The table lists formation energy, density and volume per atom for 6 crystals of space group P-3m1, calculated at the PBEsol level with VASP. Unlike the other columns, the mean atomic mass is fixed by the formula alone.

```
crystal   formation energy (eV/atom)  density (g/cm³)  volume per atom (Å³)  mean atomic mass (u)
WMoB4                        -0.4310            9.878                  9.05                 53.84
CuPd5Sn6                     -0.4690            9.284                 19.50                108.99
CuAg5Sn6                     -0.0169            8.380                 21.72                109.60
FeNi2O3                      -0.6547            6.757                  9.06                 36.87
Nb2GeO6                      -2.2399            6.156                 10.62                 39.38
SrCa2P2                      -1.1447            2.747                 27.77                 45.94
```

A higher density tends to go with a higher formation energy. The trend does not hold for WMoB4 and CuAg5Sn6: with a higher density (9.878 g/cm³ against 8.380 g/cm³), WMoB4 has a lower formation energy (-0.4310 eV/atom against -0.0169 eV/atom). The density is highest for WMoB4, at 9.878 g/cm³, and lowest for SrCa2P2, at 2.747 g/cm³.